**Crystals of space group P4_12_12: calculated density and mean nearest-neighbour distance**

For 9 crystals of space group P4_12_12, density and mean nearest-neighbour distance were computed using SevenNet-l3i5 in SevenNet 0.13.0, and the results are collected below. No calculation lies behind the mean atomic mass. It is fixed by the composition in the formula.

| crystal | density (g/cm³) | mean atomic mass (u) | mean nearest-neighbour distance (Å) |
|---|---|---|---|
| SeO2 | 3.8 | 37 | 1.6861 |
| LiAlO2 | 2.5 | 16 | 1.8227 |
| BaPt2Se3 | 7.6 | 127 | 2.6035 |
| TeO2 | 5.6 | 53 | 1.9133 |
| LiGaO2 | 3.9 | 27 | 1.8848 |
| BaPt2Te3 | 7.7 | 152 | 2.7597 |
| SiO2 | 2.2 | 20 | 1.6244 |
| GeO2 | 3.7 | 35 | 1.7627 |
| BaPt2S3 | 7.0 | 104 | 2.4765 |

- Crystals with a larger mean nearest-neighbour distance mostly have a higher density as well, though not in every case.
- Compare LiAlO2 with SeO2. The mean nearest-neighbour distance of LiAlO2 is 1.8227 Å, that of SeO2 1.6861 Å, and yet the density of LiAlO2 (2.5 g/cm³) is lower than that of SeO2 (3.8 g/cm³).
- At 2.7597 Å, the mean nearest-neighbour distance of BaPt2Te3 is the largest in the set, while SiO2 sits at the bottom with 1.6244 Å.
- Series with one element replaced by the next heavier one in its group: BaPt2S3 2.4765 Å, BaPt2Se3 2.6035 Å, BaPt2Te3 2.7597 Å. The mean nearest-neighbour distance increases at each step.